## Results for crystals that contain caesium: mean nearest-neighbour distance, density, minimum direct gap and formation energy

This table contains 15 crystals that contain caesium together with their mean nearest-neighbour distance, density, minimum direct gap and formation energy. None of the values were taken from elsewhere, since I calculated all of them with r2SCAN+D3(BJ) in GPAW 26.7.0.

| crystal | structure | mean nearest-neighbour distance (Å) | density (g/cm³) | minimum direct gap (eV) | formation energy (eV/atom) |
|---|---|---|---|---|---|
| CsMgF3 | cubic perovskite | 2.265 | 4.9 | 8.06 | -3.489 |
| Cs2SiF6 | Fm-3m | 2.031 | 3.9 | 8.22 | -3.414 |
| Cs2GeF6 | Fm-3m | 2.116 | 4.2 | 7.30 | -3.039 |
| Cs2SnF6 | Fm-3m | 2.247 | 4.4 | 6.90 | -3.028 |
| CsBe2BO3F2 | R32 | 1.619 | 3.4 | 6.88 | -3.020 |
| CsNaF2 | P4/mmm | 2.785 | 3.7 | 4.92 | -2.658 |
| CsPbIF2 | P4/mmm | 2.843 | 5.3 | 2.35 | -2.102 |
| CsPbICl2 | P4/mmm | 3.133 | 4.4 | 1.76 | -1.649 |
| CsPbIBr2 | P4/mmm | 3.241 | 4.7 | 1.66 | -1.553 |
| Cs2SnI4BrCl | I4mm | 3.007 | 4.5 | 0.65 | -1.468 |
| CsSnI2Br | P4/mmm | 3.249 | 4.3 | 0.36 | -1.352 |
| CsGeI2Br | P4/mmm | 3.100 | 4.6 | 0.49 | -1.219 |
| CsGeI3 | cubic perovskite | 3.205 | 4.7 | 0.54 | -1.138 |
| CsRbH2 | R-3m | 3.036 | 3.2 | 2.86 | -0.290 |
| CsMgBiH6 | P3m1 | 1.935 | 3.6 | 3.41 | 0.070 |

I found the largest minimum direct gap for Cs2SiF6, at 8.22 eV, while the smallest belongs to CsSnI2Br, at 0.36 eV. As far as I can see, the minimum direct gap tends to be smaller where the mean nearest-neighbour distance is larger, with some exceptions. An example that breaks the pattern is CsMgF3 compared with CsMgBiH6. Its mean nearest-neighbour distance (2.265 Å) is larger than that of CsMgBiH6 (1.935 Å), and still its minimum direct gap (8.06 eV) is larger than the 3.41 eV of CsMgBiH6. A further exception in my data is CsPbIBr2 compared with CsGeI2Br. Although the mean nearest-neighbour distance of CsPbIBr2 is larger (3.241 Å, against 3.100 Å for CsGeI2Br), its minimum direct gap is larger, at 1.66 eV compared with 0.49 eV. Averaged over the 7 crystals that contain iodine, the minimum direct gap is 1.12 eV. For the remaining crystals the average is 6.07 eV. The minimum direct gap decreases steadily through the series Cs2SiF6 8.22 eV, Cs2GeF6 7.30 eV, Cs2SnF6 6.90 eV, in which one element is swapped for the next heavier one in the same group.